## Computed surface energy and mean nearest-neighbour distance of films with (001) faces

The table lists surface energy and mean nearest-neighbour distance for 10 films with (001) faces. All values were calculated with MACE-MPA-0 in MACE.

| crystal | crystal structure | film | surface energy (J/m²) | mean nearest-neighbour distance (Å) |
|---|---|---|---|---|
| MgGeO3(001) | C2/m | 5.9 Å | 0.97 | 1.906 |
| AgO(001) | I4_1/a | 6.9 Å | 0.68 | 2.114 |
| CuP2(001) | P2_1/c | 13.9 Å | 0.89 | 2.209 |
| CoNiSi4(001) | C2/m | 6.4 Å | 1.65 | 2.318 |
| FePdSi2(001) | P2_1 | 4.7 Å | 1.24 | 2.376 |
| Al2CoPt(001) | P2_1 | 9.4 Å | 2.08 | 2.439 |
| PdSe2(001) | Pa-3 | 9.5 Å | 0.19 | 2.461 |
| CoRu(001) | P2/m | 12.7 Å | 2.13 | 2.509 |
| ZrSi(001) | Cmcm | 5.7 Å | 1.92 | 2.557 |
| Al4Cu(001) | I4/m | 3.9 Å | 0.86 | 2.594 |

Of the crystals in the table, CoRu(001) has the highest surface energy, at 2.13 J/m². The lowest surface energy belongs to PdSe2(001), at 0.19 J/m². No clear link between the surface energy and the mean nearest-neighbour distance appears in these data.